# A table of density of states near the Fermi level, distance to the site's neighbours and change in volume per atom for cadmium-doped crystals

The table below lists the density of states near the Fermi level, distance to the site's neighbours and change in volume per atom of 11 cadmium-doped crystals. All values were calculated with PBE using the unnamed plane-wave code.

```json
[
  {"crystal": "Mg6AlSn", "crystal structure": "P-6m2", "defect": "Cd-doped, cell of 24 atoms", "DOS within 0.4 eV of the Fermi level (states/eV per atom)": 0.43, "mean distance to neighbours (Å)": 3.1422, "change in volume (%)": 0.1},
  {"crystal": "TaZnB4", "crystal structure": "Pmmm", "defect": "Cd-doped, cell of 24 atoms", "DOS within 0.4 eV of the Fermi level (states/eV per atom)": 0.18, "mean distance to neighbours (Å)": 2.5134, "change in volume (%)": 2.5},
  {"crystal": "Ga2SbAs", "crystal structure": "R3m", "defect": "Cd-doped, cell of 28 atoms", "DOS within 0.4 eV of the Fermi level (states/eV per atom)": 0.14, "mean distance to neighbours (Å)": 2.7138, "change in volume (%)": 1.0},
  {"crystal": "Al5W", "crystal structure": "P6_322", "defect": "Cd-doped, cell of 36 atoms", "DOS within 0.4 eV of the Fermi level (states/eV per atom)": 0.19, "mean distance to neighbours (Å)": 2.8424, "change in volume (%)": 1.2},
  {"crystal": "Zr2Au", "crystal structure": "I4/mmm", "defect": "Cd-doped, cell of 27 atoms", "DOS within 0.4 eV of the Fermi level (states/eV per atom)": 0.74, "mean distance to neighbours (Å)": 3.0868, "change in volume (%)": 0.5},
  {"crystal": "CaSi2", "crystal structure": "R-3m", "defect": "Cd-doped, cell of 24 atoms", "DOS within 0.4 eV of the Fermi level (states/eV per atom)": 0.21, "mean distance to neighbours (Å)": 3.0062, "change in volume (%)": -0.6},
  {"crystal": "Li2AuP", "crystal structure": "P6_3/mmc", "defect": "Cd-doped, cell of 32 atoms", "DOS within 0.4 eV of the Fermi level (states/eV per atom)": 0.14, "mean distance to neighbours (Å)": 2.8970, "change in volume (%)": 1.6},
  {"crystal": "AlGaAsN", "crystal structure": "P3m1", "defect": "Cd-doped, cell of 36 atoms", "DOS within 0.4 eV of the Fermi level (states/eV per atom)": 0.14, "mean distance to neighbours (Å)": 2.4364, "change in volume (%)": 0.9},
  {"crystal": "BaCaSb4", "crystal structure": "Pm", "defect": "Cd-doped, cell of 24 atoms", "DOS within 0.4 eV of the Fermi level (states/eV per atom)": 0.32, "mean distance to neighbours (Å)": 2.9476, "change in volume (%)": -0.3},
  {"crystal": "GaInSbP", "crystal structure": "R3m", "defect": "Cd-doped, cell of 28 atoms", "DOS within 0.4 eV of the Fermi level (states/eV per atom)": 0.15, "mean distance to neighbours (Å)": 2.7194, "change in volume (%)": 0.1},
  {"crystal": "Cu3AuSn4", "crystal structure": "C2/m", "defect": "Cd-doped, cell of 32 atoms", "DOS within 0.4 eV of the Fermi level (states/eV per atom)": 0.35, "mean distance to neighbours (Å)": 2.8780, "change in volume (%)": 1.2}
]
```

There is a tendency in the table for the density of states near the Fermi level to be higher where the distance to the site's neighbours is larger. The tendency is not without exceptions. Compare Cd-doped Li2AuP with Cd-doped TaZnB4: the distance to the site's neighbours of Cd-doped Li2AuP, 2.8970 Å, is larger than the 2.5134 Å of Cd-doped TaZnB4, and yet the density of states near the Fermi level of Cd-doped Li2AuP, 0.14 states/eV per atom, is lower than that of Cd-doped TaZnB4, 0.18 states/eV per atom. The mean density of states near the Fermi level is 0.41 states/eV per atom for the 3 crystals that contain gold, and 0.22 states/eV per atom for those that do not.